**Calculated Young's modulus and transverse speed of sound of crystals that contain arsenic**

Using GPAW 26.7.0 at the PBEsol level, we obtain the Young's modulus and transverse speed of sound of 11 crystals that contain arsenic, listed in the table. Unlike the other columns, the mean atomic mass results from the formula alone.

| crystal | mean atomic mass (u) | Young's modulus (GPa) | transverse speed of sound (km/s) |
|---|---|---|---|
| TaAs (WC type) | 127.9 | 284.76 | 3.0 |
| NbAs2 (C2/m) | 80.9 | 239.55 | 3.6 |
| TiAs (rock salt) | 61.4 | 173.34 | 3.3 |
| Sc4AsP3 (Pm-3m) | 43.5 | 159.21 | 4.1 |
| ScAlAs2 (P4/mmm) | 55.4 | 113.94 | 3.0 |
| Al6Sb3As2P (Pmm2) | 59.0 | 86.89 | 3.0 |
| Al4Sb2AsP (P3m1) | 57.2 | 83.90 | 3.0 |
| Ga4Ag2As2SeS3 (C2) | 68.3 | 67.97 | 2.2 |
| Ga2AgAsSeS (C222_1) | 72.2 | 66.00 | 2.2 |
| Ga4Ag2As2Se3S (C2) | 76.1 | 64.01 | 2.1 |
| In3Sb2As (Imm2) | 110.5 | 58.73 | 2.0 |

In most cases a higher transverse speed of sound comes with a higher Young's modulus. Sc4AsP3 departs from this tendency. Its transverse speed of sound is higher than that of TaAs (4.1 km/s against 3.0 km/s), but its Young's modulus is lower (159.21 GPa against 284.76 GPa).